The electron affinity and band gap in this table belong to 6 single layers that contain tellurium and result from calculations with RPBE in SIESTA. All calculations use geometries relaxed beforehand with PBEsol.

```
crystal    electron affinity (eV)  band gap (eV)
InTe                          3.4            1.9
Y2Sb4Te9                      3.9            1.1
Sc2Sb4Te9                     3.9            0.8
Bi2Sb4Te9                     4.0            0.9
Ga2Sb4Te9                     4.2            0.3
In2Sb4Te9                     4.5            0.2
```

The band gap ranges from 0.2 eV for In2Sb4Te9 up to 1.9 eV for InTe. In general, a larger electron affinity goes with a smaller band gap in this table. Bi2Sb4Te9 does not fit this tendency: its electron affinity is larger than that of Sc2Sb4Te9 (4.0 eV against 3.9 eV), yet its band gap is larger, 0.9 eV against 0.8 eV.